Calculations with LDA, run in VASP 6.6.1, supply the maximum gap near the Fermi level and distance to the site's neighbours of the 8 oxygen-doped crystals in the table.

```
crystal,crystal structure,defect,max. gap near the Fermi level (eV),mean distance to neighbours (Å)
MgSiN2,Pna2_1,"O-doped, cell of 32 atoms",3.79,1.8042
GaAl3N4,P3m1,"O-doped, cell of 32 atoms",3.00,1.9455
MgGeN2,Pna2_1,"O-doped, cell of 32 atoms",2.65,2.0034
BN,I-4m2,"O-doped, −2% biaxial strain in the (001) plane, cell of 32 atoms",3.65,1.6325
ScGaN2,R-3m,"O-doped, cell of 28 atoms",1.45,2.2214
Si3N4,I-43d,"O-doped, cell of 28 atoms",3.73,1.8110
Ga2InN3,P3m1,"O-doped, cell of 24 atoms",0.49,2.0866
GaInN2,P3m1,"O-doped, +0.75% biaxial strain in the (0001) plane, cell of 36 atoms",0.35,2.1058
```

A larger distance to the site's neighbours usually goes with a smaller maximum gap near the Fermi level, although the trend is not strict. One exception involves O-doped MgSiN2 and O-doped BN. Although O-doped MgSiN2 has the larger distance to the site's neighbours, with 1.8042 Å against 1.6325 Å, its maximum gap near the Fermi level of 3.79 eV is larger than that of O-doped BN, 3.65 eV. O-doped BN has the smallest distance to the site's neighbours of the set and O-doped ScGaN2 the largest, with 1.6325 Å and 2.2214 Å.